Crystals that contain sulfur: median optical transition energy, onset of strong absorption and refractive index at 589 nm

Here, 6 crystals that contain sulfur are listed with their median optical transition energy, onset of strong absorption and refractive index at 589 nm. Each value was computed with r2SCAN (shifted to the HSE03 gap) in VASP 6.6.1.

```
crystal          median optical transition energy (eV)  onset of absorption above 10 per μm (eV)  refractive index at 589 nm
Ga2S3 (Cc)                                       6.971                                     4.028                        2.49
GaInS3 (Cc)                                      6.689                                     3.720                        2.50
Ga3InS6 (P1)                                     6.787                                     3.832                        2.51
In2S3 (Cc)                                       6.360                                     3.497                        2.52
GaIn3S6 (P1)                                     6.554                                     3.603                        2.53
CaAg2S2 (P-3m1)                                  6.162                                     3.454                        2.68
```

The columns for onset of strong absorption and refractive index at 589 nm show a trend. The refractive index at 589 nm mostly decreases as the onset of strong absorption increases. Comparing Ga3InS6 and GaInS3 shows an exception. The onset of strong absorption is higher for Ga3InS6 (3.832 eV) than for GaInS3 (3.720 eV). The refractive index at 589 nm, however, is higher for Ga3InS6 (2.51) than for GaInS3 (2.50). Among these crystals, the refractive index at 589 nm is highest for CaAg2S2, with 2.68. It is lowest for Ga2S3, with 2.49.